The table below lists the formation energy and net spin moment per atom of 13 crystals that contain carbon, all calculated with PBE+U in VASP.

| crystal | formation energy (eV/atom) | net moment per atom (μB) |
|---|---|---|
| Eu3Pd7C2 (R-3m) | −0.253 | 1.77 |
| EuFeC4 (Pbam) | 0.741 | 0.81 |
| EuCo4C (P6/mmm) | 0.074 | 0.52 |
| GdCo12C6 (R-3m) | 0.053 | 0.24 |
| EuWC2 (Pnma) | 0.108 | 1.74 |
| Li2FeC2O6 (P2_1/c) | −2.026 | 0.00 |
| ZnFeC2O6 (P-1) | −1.808 | 0.40 |
| EuY2ReC7 (Cmcm) | 0.469 | 0.72 |
| LaGd2Ru8C6 (Fmmm) | −0.036 | 0.84 |
| LiVC2O6 (R-3) | −2.147 | 0.20 |
| K3V3C2O12 (P31m) | −2.206 | 0.10 |
| Eu5Mn2C6 (R-3m) | 0.529 | 2.32 |
| EuOs2C2 (Fddd) | 0.146 | 1.40 |

Of the crystals in the table, EuFeC4 has the highest formation energy, at 0.741 eV/atom, and K3V3C2O12 the lowest, at −2.206 eV/atom. As a rule, crystals with a larger net spin moment per atom also tend to have a higher formation energy, though the tendency is not strict. One exception is Eu3Pd7C2: its net spin moment per atom of 1.77 μB is larger than that of EuY2ReC7 (0.72 μB), but its formation energy, −0.253 eV/atom, is lower than the 0.469 eV/atom of EuY2ReC7. If we separate out the 4 crystals that contain oxygen, their mean formation energy comes to −2.047 eV/atom, while the rest average 0.203 eV/atom.

These results say nothing about whether the crystals can all be made. Some of them exist only on paper.